### Results for crystals that contain oxygen: maximum zone-centre phonon frequency without LO shift and mean nearest-neighbour distance

The following values are calculated, not measured: maximum zone-centre phonon frequency without LO shift and mean nearest-neighbour distance for 8 crystals that contain oxygen, obtained with CHGNet 0.3.0 in the chgnet package.

| crystal | max. phonon at Γ, no LO shift (cm⁻¹) | mean nearest-neighbour distance (Å) |
|---|---|---|
| Hf2AgSbO6 (R3) | 651 | 2.0628 |
| ScFe3O6 (R3) | 568 | 2.0050 |
| MgPb2TeO6 (Fm-3m) | 723 | 2.1404 |
| FeCuSO (P3m1) | 312 | 2.0751 |
| SrZrFe2O6 (R32) | 584 | 2.0453 |
| Mn3O4 (F-43m) | 459 | 2.0716 |
| LaYV2O6 (P4/mmm) | 570 | 2.1126 |
| TaV2BiO10 (Pm) | 939 | 1.8433 |

The maximum zone-centre phonon frequency without LO shift ranges from 312 cm⁻¹ for FeCuSO to 939 cm⁻¹ for TaV2BiO10. I see no clear relation between the mean nearest-neighbour distance and the maximum zone-centre phonon frequency without LO shift in this table. The 3 crystals that contain iron have a mean maximum zone-centre phonon frequency without LO shift of 488 cm⁻¹, against 668 cm⁻¹ for the others.